## Band gap, maximum zone-centre phonon frequency without LO shift, minimum optical phonon frequency and mean nearest-neighbour distance for a set of crystals of space group P-3m1

The table below lists band gap, maximum zone-centre phonon frequency without LO shift, minimum optical phonon frequency and mean nearest-neighbour distance for 6 crystals of space group P-3m1, all calculated at the WC level with SIESTA 5.4.2.

```
crystal   band gap (eV)  max. phonon at Γ, no LO shift (cm⁻¹)  min. optical phonon at Γ (cm⁻¹)  mean nearest-neighbour distance (Å)
InAuSn2             0.0                                140.22                               58                                 2.88
AlAuSn2             0.0                                310.37                               79                                 2.75
YIn2N3              0.8                                564.25                              102                                 2.37
AuSn2Bi             0.0                                134.34                               50                                 2.95
CaCd2As2            0.3                                192.57                               66                                 2.77
Cs2PtC2             1.2                               1804.86                               30                                 2.21
```

As a rule, a higher maximum zone-centre phonon frequency without LO shift goes along with a larger band gap in this table. Against this trend, AlAuSn2 has a higher maximum zone-centre phonon frequency without LO shift than CaCd2As2 (310.37 cm⁻¹ and 192.57 cm⁻¹), but its band gap of 0.0 eV is smaller than the 0.3 eV of CaCd2As2. Of the crystals listed, 3 contain tin. Their mean band gap is 0.0 eV, while the remaining ones average 0.8 eV.